Crystals that contain tin and their computed density and Fermi velocity

The table below covers 10 crystals that contain tin. For each one it gives the density and Fermi velocity as I computed them with PBEsol in CP2K 2026.2.

| crystal | structure | density (g/cm³) | mean Fermi velocity (×10⁵ m/s) |
|---|---|---|---|
| AuPd2Sn | P4/mmm | 12.99 | 4.338 |
| IrSn2 | fluorite | 10.69 | 7.034 |
| Ag2HgSn | F-43m | 10.69 | 10.262 |
| TiPd2Sn | Heusler | 9.45 | 3.444 |
| PdSn | NiAs type | 9.07 | 8.677 |
| InNiSn | half-Heusler | 8.13 | 8.845 |
| InCuSn | half-Heusler | 7.58 | 11.582 |
| SnSb | rock salt | 6.72 | 13.303 |
| LiAgSn2 | P-3m1 | 6.41 | 9.842 |
| Mg3Sn | Cu3Au type | 3.43 | 11.236 |

- In general, the density goes down as the Fermi velocity goes up. Where the Fermi velocity is higher, the density tends to be lower.
- It doesn't hold for every pair. For Ag2HgSn I get a Fermi velocity of 10.262 ×10⁵ m/s and a density of 10.69 g/cm³, for PdSn a Fermi velocity of 8.677 ×10⁵ m/s and a density of 9.07 g/cm³, so Ag2HgSn has the higher Fermi velocity but its density is higher.
- InCuSn and LiAgSn2 break the trend as well. InCuSn has the higher Fermi velocity of the two (11.582 ×10⁵ m/s vs. 9.842 ×10⁵ m/s), but its density of 7.58 g/cm³ is higher than the 6.41 g/cm³ I get for LiAgSn2.
- The density ranges from 3.43 g/cm³ for Mg3Sn up to 12.99 g/cm³ for AuPd2Sn.
- The mean density is 10.50 g/cm³ among the 3 crystals that contain palladium, against 7.66 g/cm³ among those that don't.